# Formation energy and volume per atom of crystals of space group Pm

For 7 crystals of space group Pm, we calculated the formation energy and volume per atom with PBE, running VASP 6.6.1. Here is what came out. The mean atomic mass is given by the formula of each crystal and is not an output of the calculations.

```
crystal       formation energy (eV/atom)  volume per atom (Å³)  mean atomic mass (u)
Au2P3TeI2                          0.044                  28.6                108.53
Ho9Er3Mn2Bi4                      -0.401                  28.0                162.89
Al3GaSb2AsP                       -0.286                  26.0                 62.51
AlIn7N8                           -0.058                  15.3                 58.92
ZrTi2NbSi8                        -0.539                  15.1                 42.05
TiNiPd2Si4                        -0.440                  14.4                 53.97
Y2CoNi11P7                        -0.789                  12.3                 52.34
```

On the whole, the volume per atom follows the formation energy upward, although some crystals may not fit the trend. AlIn7N8 and Ho9Er3Mn2Bi4 go against this. The formation energy of AlIn7N8 is higher (-0.058 eV/atom versus -0.401 eV/atom), but its volume per atom, 15.3 Å³, is smaller than the 28.0 Å³ of Ho9Er3Mn2Bi4. Au2P3TeI2 comes out on top for formation energy with 0.044 eV/atom, while Y2CoNi11P7 sits at the bottom with -0.789 eV/atom.

Keep in mind that PBE typically overestimates volumes slightly, and the densities are slightly too low as a result.